The table lists the maximum zone-centre phonon frequency without LO shift, minimum optical phonon frequency, density and mean nearest-neighbour distance of 17 crystals of space group P4/mmm that contain copper, as calculated with PET-MAD-S 1.6 in UPET.

```
crystal     max. phonon at Γ, no LO shift (cm⁻¹)  min. optical phonon at Γ (cm⁻¹)  density (g/cm³)  mean nearest-neighbour distance (Å)
Cs2CuBiI6                                    118                           -85.57              5.0                                3.141
Cs2CuBiBr6                                   152                           -90.57              4.9                                2.927
Cs2CuBiCl6                                   232                          -104.05              4.2                                2.781
NaCuICl                                      196                          -107.70              4.3                                2.772
Rb2CuBiCl6                                   237                           -92.77              3.7                                2.740
TaAl6Cu                                      359                            57.70              5.6                                2.739
RbCu4Te3                                     167                           -28.89              6.3                                2.737
NbCu2Pt                                      212                            65.65             12.0                                2.689
CuPt2W                                       211                            96.37             18.3                                2.683
GaCu                                         185                           127.00              8.3                                2.656
NbCu2Ir                                      221                            96.42             12.2                                2.619
NiCu                                         290                           210.55              9.4                                2.484
LiCu4Sb2P                                    435                          -101.04              5.4                                2.448
Cs2CuBiF6                                    378                           -29.67              5.6                                2.388
LiCu4As2P                                    508                           -93.17              4.9                                2.381
Na2CuBiF6                                    378                          -106.56              4.2                                2.263
Cu2ClF                                       315                           -86.42              5.4                                2.255
```

The mean nearest-neighbour distance ranges from 2.255 Å for Cu2ClF to 3.141 Å for Cs2CuBiI6. Crystals with a higher maximum zone-centre phonon frequency without LO shift tend to have a smaller mean nearest-neighbour distance. An exception is Cs2CuBiCl6: its maximum zone-centre phonon frequency without LO shift is higher than that of GaCu (232 cm⁻¹ against 185 cm⁻¹), yet its mean nearest-neighbour distance is larger (2.781 Å against 2.656 Å). TaAl6Cu and NbCu2Ir also run counter to the tendency, since for TaAl6Cu a higher maximum zone-centre phonon frequency without LO shift (359 cm⁻¹ vs. 221 cm⁻¹ for NbCu2Ir) is accompanied by a larger mean nearest-neighbour distance (2.739 Å vs. 2.619 Å for NbCu2Ir). A negative value in the table denotes an imaginary phonon frequency. Such a frequency indicates that the structure is not stable in this form.